Given: the bulk modulus, shear modulus, minimum optical phonon frequency and density of 6 crystals that contain gold, as calculated with CHGNet 0.3.0 in the chgnet package.

| crystal | structure | bulk modulus (GPa) | shear modulus (GPa) | min. optical phonon at Γ (cm⁻¹) | density (g/cm³) |
|---|---|---|---|---|---|
| AuPt | P4/mmm | 207 | 26.55 | 70.7 | 19.2 |
| TaAu | P4/mmm | 182 | 22.38 | 69.2 | 17.7 |
| CuAu | P4/mmm | 136 | 16.13 | 96.4 | 14.5 |
| Ag3Au | Cu3Au type | 85 | 17.47 | 67.6 | 12.0 |
| Ga2Au | antifluorite | 71 | 3.82 | 70.3 | 9.3 |
| Cs2AuPtF6 | Fm-3m | 41 | 1.98 | −53.6 | 6.5 |

The shear modulus ranges from 1.98 GPa for Cs2AuPtF6 to 26.55 GPa for AuPt. Crystals with a higher bulk modulus mostly have a higher shear modulus. CuAu breaks this tendency: its bulk modulus is higher than that of Ag3Au (136 GPa against 85 GPa), yet its shear modulus is lower (16.13 GPa against 17.47 GPa). A negative sign on a phonon frequency in the table marks it as imaginary. Such a frequency tells us the structure is unstable in this form.